Computed values: Young's modulus, transverse speed of sound, mean nearest-neighbour distance and Poisson's ratio of crystals of space group C2

The table lists 8 crystals of space group C2 with their Young's modulus, transverse speed of sound, mean nearest-neighbour distance and Poisson's ratio. All values were calculated with PBE in VASP 6.6.1.

```
crystal    Young's modulus (GPa)  transverse speed of sound (km/s)  mean nearest-neighbour distance (Å)  Poisson's ratio
Mg2C2S3O3                  24.56                             2.139                                 1.56            0.383
ScInGe2O7                 133.73                             3.238                                 1.83            0.334
Y2TaNbO8                  165.40                             3.148                                 1.97            0.306
Si2TeS3                    37.95                             2.320                                 2.22            0.206
Si2Se3S                    36.86                             2.122                                 2.24            0.201
Si2Te3S                    26.64                             1.657                                 2.36            0.210
TeSe5                      18.41                             1.246                                 2.45            0.229
In2SeS2                    53.68                             1.954                                 2.62            0.366
```

Compare the transverse speed of sound with the Young's modulus. In most cases the crystal whose transverse speed of sound is higher also has the higher Young's modulus. Mg2C2S3O3 is an exception. Its transverse speed of sound is higher than that of In2SeS2 (2.139 km/s against 1.954 km/s). Yet its Young's modulus is lower: 24.56 GPa against 53.68 GPa. The highest Young's modulus belongs to Y2TaNbO8, with 165.40 GPa. The lowest Young's modulus belongs to TeSe5, with 18.41 GPa. Split the table in two. The 3 crystals that contain oxygen have a mean Young's modulus of 107.90 GPa. The others have a mean of 34.71 GPa.